We calculate the ionisation energy and mean nearest-neighbour distance of 9 films that contain titanium. We use PBEsol and run the calculations in Quantum ESPRESSO 7.5. The table below shows the results.

| crystal | crystal structure | film | ionisation energy (eV) | mean nearest-neighbour distance (Å) |
|---|---|---|---|---|
| BaSrTiO4(100) | I4mm | 7.9 Å | 3.80 | 2.0994 |
| Ti2C(110) | Fd-3m | 4.3 Å | 3.85 | 2.0765 |
| CdTiO3(10-11) | R-3 | 17.4 Å | 6.26 | 1.9265 |
| HfTiO4(001) | P2/c | 5.0 Å | 6.06 | 1.9238 |
| ZrTiO4(100) | I-4m2 | 7.8 Å | 6.83 | 1.9023 |
| MgTiO3(11-20) | R-3 | 10.1 Å | 6.89 | 1.8840 |
| Li2TiF6(001) | P4_2/mnm | 8.9 Å | 8.39 | 1.8786 |
| TiO2(110) | I4_1/amd | 6.7 Å | 6.55 | 1.8419 |
| TiNiO3(0001) | R-3 | 9.0 Å | 6.91 | 1.8398 |

TiNiO3(0001) shows the smallest mean nearest-neighbour distance, 1.8398 Å. BaSrTiO4(100) shows the largest, 2.0994 Å. As a rule, a larger mean nearest-neighbour distance comes with a lower ionisation energy. The rule is a tendency, not a law. TiO2(110) has a mean nearest-neighbour distance of 1.8419 Å and an ionisation energy of 6.55 eV. MgTiO3(11-20) has a larger mean nearest-neighbour distance, 1.8840 Å. Its ionisation energy, 6.89 eV, is nonetheless higher. This pair goes against the trend.